This table summarizes Fermi velocity and density of states near the Fermi level of 15 crystals of three elements, as computed at the PBEsol level with SIESTA. Before the present calculations, each structure was relaxed with PBE. No calculation enters the mean atomic mass, which is fixed by the formula.

\begin{tabular}{lrrr}
\hline
crystal & mean atomic mass (u) & mean Fermi velocity (×10⁵ m/s) & DOS within 0.2 eV of the Fermi level (states/eV per atom) \\
\hline
AlCu2Pt (C2/m) & 87.3 & 8.38 & 0.30 \\
MgPtSb (half-Heusler) & 113.7 & 7.87 & 0.42 \\
ZrTaC2 (P4/mmm) & 74.0 & 7.40 & 0.29 \\
TaVC2 (P4/mmm) & 64.0 & 5.24 & 0.50 \\
MnCo2Si (Heusler) & 50.2 & 5.08 & 0.31 \\
Al2CoCu (P4/mmm) & 44.1 & 4.84 & 0.46 \\
Zr2CuOs (P4/mmm) & 109.1 & 3.28 & 0.80 \\
NbMnP2 (P-3m1) & 52.4 & 3.13 & 0.58 \\
CoNiCu (I4mm) & 60.4 & 3.11 & 0.91 \\
NbMnSb2 (P-3m1) & 97.8 & 2.97 & 0.58 \\
CoNiRu (P3m1) & 72.9 & 2.89 & 1.46 \\
FeNi2Rh (P3m1) & 69.0 & 2.07 & 1.56 \\
Mn2CoNi (P2/m) & 56.9 & 2.05 & 1.53 \\
ZrSiGe2 (P3m1) & 66.1 & 2.03 & 0.39 \\
FeCoNi (I4mm) & 57.8 & 1.76 & 1.33 \\
\hline
\end{tabular}

In general, density of states near the Fermi level falls as Fermi velocity rises in this set. This does not hold for Zr2CuOs and ZrSiGe2: Zr2CuOs has the higher Fermi velocity (3.28 ×10⁵ m/s against 2.03 ×10⁵ m/s), but its density of states near the Fermi level is higher (0.80 states/eV per atom against 0.39 states/eV per atom). FeNi2Rh and FeCoNi also deviate from this trend. Although FeNi2Rh has the higher Fermi velocity (2.07 ×10⁵ m/s against 1.76 ×10⁵ m/s for FeCoNi), its density of states near the Fermi level is higher, at 1.56 states/eV per atom compared with 1.33 states/eV per atom. We find the lowest Fermi velocity for FeCoNi, 1.76 ×10⁵ m/s, and the highest for AlCu2Pt, 8.38 ×10⁵ m/s.